For 10 films with (100) faces, the surface energy, density of states near the Fermi level, maximum atomic spin moment and work function were calculated with PBEsol using GPAW 26.7.0, and the results are collected below.

```
crystal        crystal structure   film  surface energy (J/m²)  DOS within 0.2 eV of the Fermi level (states/eV per atom)  max. spin moment of an atom (μB)  work function (eV)
TiAu2(100)                I4/mmm  3.4 Å                  1.913                                                      0.993                             0.000                4.83
TiNbO4(100)                I-4m2  3.9 Å                  0.611                                                      0.387                             0.000                3.99
CuSnO2(100)                 I4mm  7.7 Å                  0.573                                                      0.502                             0.328                4.85
Ni2Cu(100)                I4/mmm  4.9 Å                  2.442                                                      1.569                             0.667                4.51
BaFe2As2(100)             I4/mmm  7.8 Å                  1.138                                                      0.789                             1.785                3.51
Co6Ir(100)                  C2/m  8.2 Å                  2.588                                                      1.096                             1.796                4.82
Fe3NiP2(100)              Pmn2_1  3.5 Å                  2.240                                                      0.882                             2.116                4.70
YMnSi(100)                P4/nmm  9.7 Å                  1.836                                                      0.846                             2.231                3.56
FeNi(100)                 P4/nmm  7.3 Å                  2.840                                                      1.136                             2.788                4.35
NbFeO4(100)                 Cmmm  9.8 Å                  1.129                                                      0.474                             3.526                5.55
```

- The surface energy mostly rises along with the density of states near the Fermi level.
- It does not hold for TiAu2(100) and Fe3NiP2(100). Here the crystal with the higher density of states near the Fermi level, TiAu2(100) (0.993 states/eV per atom against 0.882 states/eV per atom), is also the one whose surface energy is lower (1.913 J/m² against 2.240 J/m²).
- Of all the crystals listed, Ni2Cu(100) comes out with the highest density of states near the Fermi level (1.569 states/eV per atom), while TiNbO4(100) has the lowest (0.387 states/eV per atom).